### Selected crystals that contain selenium: calculated minimum direct gaps

This table contains calculated minimum direct gaps for 19 crystals that contain selenium. Method: LDA. Code: FLEUR. The geometries were taken from a prior relaxation with r2SCAN+D3(BJ). Unlike the other columns, the mean atomic mass requires no calculation beyond the formula.

```
crystal      structure  mean atomic mass (u)  minimum direct gap (eV)
Bi5AsTe5Se4       P3m1                138.25                    0.151
ScSbTe2Se       P2_1/m                100.18                    0.829
InSe          P6_3/mmc                 96.90                    0.215
HfSnSe3S          P3m1                 94.36                    1.014
ZrSe2        CdI2 type                 83.06                    0.975
ZrSe2           P2_1/c                 83.06                    0.654
ZrHfSe2S2         P3m1                 81.96                    1.146
Sn3Se4S2            R3                 81.79                    0.863
ZrSnSe3S          P3m1                 79.82                    0.865
SnSeS             P2/m                 76.58                    0.860
SnSeS           P2_1/m                 76.58                    0.845
Zr2Se3S             Cm                 75.24                    0.375
ZrSnSe2S2         P3m1                 72.00                    1.130
Sn3Se2S4          C2/m                 71.37                    0.904
MoSeS              R3m                 68.99                    1.576
WMo3Se2S6           Pm                 68.50                    1.380
Mo2SeS3         P2_1/m                 61.18                    1.365
Mo2SeS3             Pm                 61.18                    1.512
BeSe          wurtzite                 43.99                    3.955
```

Crystals with a higher mean atomic mass tend to have a smaller minimum direct gap. Counter to this, HfSnSe3S combines a higher mean atomic mass than Zr2Se3S (94.36 u against 75.24 u) with a larger minimum direct gap (1.014 eV against 0.375 eV). A further exception is ZrSe2 (CdI2 type). Its mean atomic mass of 83.06 u is higher than the 76.58 u of SnSeS (P2_1/m), yet its minimum direct gap of 0.975 eV is larger than the 0.845 eV of SnSeS (P2_1/m). Extremes of minimum direct gap: maximum 3.955 eV (BeSe), minimum 0.151 eV (Bi5AsTe5Se4).

Whether each of these crystals can actually be made is not determined by such calculations, and some are known only on paper.